For 16 crystals of space group R-3 that contain oxygen we have calculated the minimum optical phonon frequency, volume per atom and Debye temperature with PBEsol, using VASP, and the results are collected in the following table.

```
crystal    min. optical phonon at Γ (cm⁻¹)  volume per atom (Å³)  elastic Debye temperature (K)
Li2TaSbO6                              −65                 10.53                         602.73
La2TiPbO6                               76                 14.73                         330.84
ScInBi2O6                               95                 14.28                         364.39
KTaO3                                   95                 15.14                         328.22
ScAlBi2O6                               95                 12.08                         448.00
ScGaBi2O6                              100                 12.67                         402.08
Mg6WTeO12                              110                 10.98                         557.50
GaInO3                                 132                 11.20                         490.22
MgCdC2O6                               132                 10.30                         528.04
AlInO3                                 143                 10.56                         592.44
CaMgGe2O6                              152                 12.28                         561.72
NaNbO3                                 159                 12.80                         438.28
MgGeO3                                 197                  9.78                         697.04
TeSeO6                                 206                 10.63                         649.15
Al6TeO12                               228                  9.14                         798.86
MgSiO3                                 283                  8.84                         922.21
```

The Debye temperature is highest for MgSiO3, where it reaches 922.21 K, and lowest for KTaO3, where it comes to 328.22 K. The table suggests that the Debye temperature generally runs against the volume per atom: crystals whose volume per atom is larger mostly have a Debye temperature that is lower.

TeSeO6 is one case that doesn't fit. Its volume per atom of 10.63 Å³ is larger than the 10.30 Å³ of MgCdC2O6. Its Debye temperature of 649.15 K is higher than the 528.04 K of MgCdC2O6. A further exception appears when we compare CaMgGe2O6 with GaInO3. Although CaMgGe2O6 has a larger volume per atom than GaInO3, 12.28 Å³ as opposed to 11.20 Å³, its Debye temperature is higher, at 561.72 K compared with 490.22 K. In the series ScAlBi2O6 448.00 K, ScGaBi2O6 402.08 K, ScInBi2O6 364.39 K, only one element changes, moving down a group of the periodic table, and the Debye temperature falls at every step. For the 3 crystals that contain bismuth, the mean Debye temperature is 404.82 K, and for all the others it is 576.71 K. The phonon table uses negative numbers to mark imaginary frequencies. Wherever such a value appears, the structure is not stable in this form. Whether all of these crystals can be made is not something calculations of this kind reveal, and some exist only on paper.